**Results for point defects in crystals that contain indium, change in volume per atom and distance to the site's neighbours**

What follows is a table of change in volume per atom and distance to the site's neighbours for 9 point defects in crystals that contain indium, computed with MACE-MPA-0 in MACE.

| crystal | crystal structure | defect | change in volume (%) | mean distance to neighbours (Å) |
|---|---|---|---|---|
| TaInO4 | P2/c | 25% Zn | -0.7 | 2.19 |
| YScInN3 | Imm2 | 16.7% C, −1% biaxial strain in the (100) plane | 1.2 | 2.36 |
| AlInP2 | I-4m2 | Fe-doped, cell of 32 atoms | -0.7 | 2.38 |
| Al2GaIn2As5 | R3m | Zn-doped, cell of 30 atoms | -1.3 | 2.47 |
| AlIn4As5 | I-4m2 | 25% Mg | -0.2 | 2.65 |
| In6Ni5Ag | Pmmm | 8.33% Cd | 0.1 | 2.74 |
| InAs | zinc blende | Pb-doped, cell of 32 atoms | 1.3 | 2.79 |
| Al2In2Sb3P | P3m1 | 25% Cd | 2.3 | 2.81 |
| RbIn6Au4 | P-6m2 | 12.5% Cu | -1.4 | 2.87 |

Distance to the site's neighbours and change in volume per atom show no clear relation here. Al2In2Sb3P with 25% Cd has the largest change in volume per atom here (2.3 %), and RbIn6Au4 with 12.5% Cu the smallest (-1.4 %). The distance to the site's neighbours of YScInN3 with 16.7% C (2.36 Å) is close to that of Fe-doped AlInP2 (2.38 Å). Their change in volume per atom, however, is 1.2 % and -0.7 % respectively.